Listed below are 10 crystals of space group Cm that contain oxygen together with their effective electron mass and minimum direct gap. These values were obtained from calculations with r2SCAN performed in the unnamed code. Before these calculations, the structures were relaxed with PBEsol. Values of the mean atomic mass were taken from the chemical formula and did not come from the calculations.

| crystal | mean atomic mass (u) | electron mass (mₑ) | minimum direct gap (eV) |
|---|---|---|---|
| CdSn5O6 | 66.83 | 0.29 | 1.101 |
| ZnSiO3 | 28.29 | 0.34 | 1.687 |
| GaInO3 | 46.51 | 0.21 | 1.929 |
| AlGaIn2O6 | 42.23 | 0.25 | 2.199 |
| AlGa2InO6 | 37.72 | 0.28 | 3.002 |
| Mg5ZnO6 | 23.57 | 0.35 | 3.588 |
| LuAl2GaO6 | 39.47 | 0.38 | 3.896 |
| La2TaSbO8 | 59.04 | 1.45 | 4.094 |
| LuScTa2O8 | 59.15 | 1.89 | 4.263 |
| Sc2AlGaSiO8 | 26.36 | 1.14 | 4.360 |

The minimum direct gap ranged from 1.101 eV for CdSn5O6 to 4.360 eV for Sc2AlGaSiO8. The minimum direct gap and the effective electron mass tended to rise together: where the minimum direct gap was larger, the effective electron mass was usually larger as well. A comparison of GaInO3 and CdSn5O6 gave a contrary result: GaInO3 had a larger minimum direct gap (1.929 eV, against 1.101 eV for CdSn5O6), but its effective electron mass was smaller (0.21 mₑ, against 0.29 mₑ). The tendency was also broken by AlGaIn2O6, whose minimum direct gap of 2.199 eV was larger than the 1.687 eV of ZnSiO3, even though its effective electron mass was smaller, at 0.25 mₑ compared with 0.34 mₑ for ZnSiO3. The calculations themselves did not show that all the crystals were attainable, and some were known only as theoretical structures.